**Crystals that contain germanium: calculated minimum optical phonon frequency, longitudinal speed of sound, bulk modulus and entropy at 298 K**

Calculations with PET-OMAD-S in UPET supply the minimum optical phonon frequency, longitudinal speed of sound, bulk modulus and entropy at 298 K of 6 crystals that contain germanium, and the table collects the results.

```
crystal	min. optical phonon at Γ (cm⁻¹)	longitudinal speed of sound (km/s)	bulk modulus (GPa)	entropy at 298 K (J/(K·mol of atoms))
LiTlGe (half-Heusler)	146.5	3.132	42	40
GeSnPb2 (P-4m2)	21.7	2.803	38	50
PdGe2 (fluorite)	156.2	3.850	107	39
HfNiGe (half-Heusler)	193.3	4.796	146	32
LiInGe (half-Heusler)	181.6	4.097	46	34
CdGeP2 (I-42d)	57.8	5.004	72	31
```

The minimum optical phonon frequency ranges from 21.7 cm⁻¹ for GeSnPb2 up to 193.3 cm⁻¹ for HfNiGe, so these two crystals mark the lowest and the highest minimum optical phonon frequency in the table. A general trend links the two properties, in that a higher bulk modulus usually comes with a higher minimum optical phonon frequency. PdGe2 and LiInGe run against this tendency. PdGe2 has the higher bulk modulus (107 GPa against 46 GPa), while its minimum optical phonon frequency of 156.2 cm⁻¹ is lower than the 181.6 cm⁻¹ of LiInGe.